## Effective electron mass, effective hole mass and mean nearest-neighbour distance calculated for crystals that contain selenium

For 8 crystals that contain selenium, the effective electron mass, effective hole mass and mean nearest-neighbour distance were calculated with vdW-DF-cx using VASP and are given below.

```
crystal               electron mass (mₑ)  hole mass (mₑ)  mean nearest-neighbour distance (Å)
GaInSe2 (P6_3mc)                   0.080             0.1                               2.5657
Na2Se2S (Cmc2_1)                   0.364             0.4                               2.5528
Na2Se3 (Cmc2_1)                    0.339             0.7                               2.6991
Li2Se (antifluorite)               0.378             0.6                               2.6083
Ga4TeSe2S (P3m1)                   0.119             0.3                               2.4609
NbAg3Se4 (P-43m)                   1.221             0.6                               2.5372
InSbSe3 (R3m)                      0.201             0.4                               2.7710
NbAu3Se4 (P-43m)                   0.186             0.4                               2.5505
```

Crystals with a larger effective electron mass mostly have a larger effective hole mass as well. Li2Se does not follow this tendency: its effective electron mass is larger than that of Na2Se3 (0.378 mₑ compared with 0.339 mₑ), yet its effective hole mass is smaller (0.6 mₑ compared with 0.7 mₑ). Among these crystals, the effective electron mass is largest for NbAg3Se4, at 1.221 mₑ, and smallest for GaInSe2, at 0.080 mₑ.